# Electron affinity and band gap of films with (010) faces

The following table gives calculated values of electron affinity and band gap for 13 films with (010) faces. All values were obtained with HSE06@PBE in GPAW. Relaxation of the crystal structures was carried out in advance with PBE.

| crystal | crystal structure | film | electron affinity (eV) | band gap (eV) |
|---|---|---|---|---|
| MgZnO2(010) | Cm | 6.6 Å | 3.396 | 3.805 |
| GaInN2(010) | Pmc2_1 | 5.9 Å | 4.270 | 1.729 |
| BiSI(010) | Pnma | 4.2 Å | 4.234 | 2.624 |
| ZnSiN2(010) | Pna2_1 | 15.8 Å | 3.172 | 3.935 |
| AlGaInP3(010) | Cm | 6.0 Å | 4.571 | 1.352 |
| Ga2InN3(010) | Imm2 | 10.0 Å | 4.887 | 1.767 |
| ZnAs(010) | Pbca | 7.3 Å | 3.659 | 1.657 |
| GeSnO4(010) | P2_12_12 | 7.7 Å | 5.916 | 2.842 |
| GaInS3(010) | Cm | 7.6 Å | 4.372 | 2.620 |
| AlBN2(010) | Cm | 8.2 Å | 2.394 | 3.216 |
| TlAgTe(010) | Pnma | 4.9 Å | 3.063 | 1.104 |
| AlGaTlP3(010) | Imm2 | 4.0 Å | 3.615 | 2.078 |
| Ca4LiGaAs4(010) | Cm | 8.5 Å | 3.143 | 1.001 |

At the extremes of the table are GeSnO4(010), whose electron affinity of 5.916 eV is the largest electron affinity listed, and AlBN2(010), whose electron affinity of 2.394 eV is the smallest electron affinity. Comparing the electron affinity with the band gap across the table reveals no consistent pattern. A similar electron affinity does not guarantee a similar band gap: ZnSiN2(010) and Ca4LiGaAs4(010), at 3.172 eV and 3.143 eV, have a band gap of 3.935 eV and 1.001 eV respectively.